Surface energy, minimum direct gap, ionisation energy and electron affinity, computed for films that contain copper

This table lists surface energy, minimum direct gap, ionisation energy and electron affinity for 10 films that contain copper, all calculated with LDA in Quantum ESPRESSO 7.5.

```
crystal           crystal structure    film  surface energy (J/m²)  minimum direct gap (eV)  ionisation energy (eV)  electron affinity (eV)
BaCuTeF(100)                 P4/nmm   4.3 Å                   0.51                     0.81                     3.7                    2.86
BaCuP(11-20)               P6_3/mmc   8.2 Å                   0.87                     0.28                     3.1                    2.83
AlInCu2O4(010)                 C2/m   7.5 Å                   1.12                     0.32                     4.8                    4.52
BaSrCuO3(010)                  Imm2   8.0 Å                   0.91                     0.77                     3.6                    2.87
GaCuO2(10-10)              P6_3/mmc  10.2 Å                   0.97                     1.35                     5.3                    4.47
GaCu2BSe4(100)                  I-4  13.3 Å                   1.06                     0.55                     5.5                    5.16
Cu2O(111)                     Pn-3m   9.7 Å                   1.08                     0.63                     5.1                    4.50
ScAlCu2O4(11-20)              P-3m1   7.5 Å                   1.23                     1.79                     4.5                    2.77
ScInCu2O4(11-20)              P-3m1   6.4 Å                   1.11                     0.66                     4.8                    4.17
GaCuSe2(110)                  I-42d   3.9 Å                   0.47                     1.84                     5.8                    3.91
```

The range of electron affinity runs from 2.77 eV for ScAlCu2O4(11-20) up to 5.16 eV for GaCu2BSe4(100). There's a general trend here: the larger the electron affinity, the higher the ionisation energy, more or less.

It doesn't hold for AlInCu2O4(010) compared with GaCuSe2(110). Its electron affinity is larger (4.52 eV against 3.91 eV), yet its ionisation energy, at 4.8 eV, is lower than that of GaCuSe2(110), at 5.8 eV. Of the crystals listed, 3 contain barium. Their electron affinity averages 2.85 eV, against 4.21 eV for the remaining ones.